# A table of crystals of space group Ima2 and their band gap and density

For a first look at crystals of space group Ima2, the table shows the band gap and density of 9 of them, as calculated with PBE in SIESTA. The mean atomic mass only depends on which atoms are in the formula, so it is not part of the calculated results.

```json
[
  {"crystal": "Sn2TeS3", "mean atomic mass (u)": 76.87, "band gap (eV)": 0.00, "density (g/cm³)": 4.7},
  {"crystal": "SiGeO4", "mean atomic mass (u)": 27.45, "band gap (eV)": 3.76, "density (g/cm³)": 2.2},
  {"crystal": "Zn2SeS", "mean atomic mass (u)": 60.45, "band gap (eV)": 1.59, "density (g/cm³)": 4.6},
  {"crystal": "Sr2In2O5", "mean atomic mass (u)": 53.88, "band gap (eV)": 1.02, "density (g/cm³)": 5.5},
  {"crystal": "MgZnO2", "mean atomic mass (u)": 30.42, "band gap (eV)": 1.83, "density (g/cm³)": 4.1},
  {"crystal": "Ta2NbCN2", "mean atomic mass (u)": 82.47, "band gap (eV)": 0.00, "density (g/cm³)": 11.6},
  {"crystal": "SiO2", "mean atomic mass (u)": 20.03, "band gap (eV)": 6.39, "density (g/cm³)": 1.9},
  {"crystal": "FeNiB", "mean atomic mass (u)": 41.78, "band gap (eV)": 0.00, "density (g/cm³)": 7.7},
  {"crystal": "Ba2In2O5", "mean atomic mass (u)": 64.92, "band gap (eV)": 0.91, "density (g/cm³)": 6.0}
]
```

The band gap and the density tend to move in opposite directions: where the band gap is larger, the density is mostly lower. Ba2In2O5 and Sn2TeS3 go against this. With 0.91 eV, Ba2In2O5 has the larger band gap (for Sn2TeS3 it is 0.00 eV), but the density of Ba2In2O5, 6.0 g/cm³, is higher than that of Sn2TeS3, 4.7 g/cm³. The highest density belongs to Ta2NbCN2 (11.6 g/cm³), and the lowest to SiO2 (1.9 g/cm³).

Expect the PBE band gaps to be somewhat smaller than measured band gaps.